Computed surface energy, density of states near the Fermi level and mean nearest-neighbour distance of films with (010) faces that contain germanium

This table gives the surface energy, density of states near the Fermi level and mean nearest-neighbour distance of 8 films with (010) faces that contain germanium. The values are results of calculations with PBEsol in the unnamed code.

```
crystal        crystal structure    film  surface energy (J/m²)  DOS within 0.2 eV of the Fermi level (states/eV per atom)  mean nearest-neighbour distance (Å)
Ge7C(010)                     Cm   9.5 Å                    0.9                                                       0.25                                2.207
CoNiSiGe(010)             Pmc2_1   5.8 Å                    2.4                                                       0.45                                2.230
NiPtSiGe(010)             P2_1/m   3.5 Å                    1.3                                                       0.40                                2.270
Rh2SiGe(010)              Pmc2_1   6.4 Å                    2.4                                                       0.40                                2.318
Pt2SiGe(010)              Pmc2_1  18.0 Å                    1.9                                                       0.37                                2.416
HfTiSiGe(010)                 Pm  12.9 Å                    1.9                                                       0.44                                2.537
W2Si3Ge(010)                Cmmm  11.9 Å                    2.4                                                       0.47                                2.567
Ti2SiGe(010)                C2/m   7.3 Å                    1.8                                                       0.74                                2.613
```

Crystals with a higher density of states near the Fermi level tend to have a larger mean nearest-neighbour distance as well. The rule is not strict. Not every pair follows this. CoNiSiGe(010) has a density of states near the Fermi level of 0.45 states/eV per atom, and Pt2SiGe(010) one of 0.37 states/eV per atom. The mean nearest-neighbour distance of CoNiSiGe(010) is smaller, however, at 2.230 Å compared with 2.416 Å.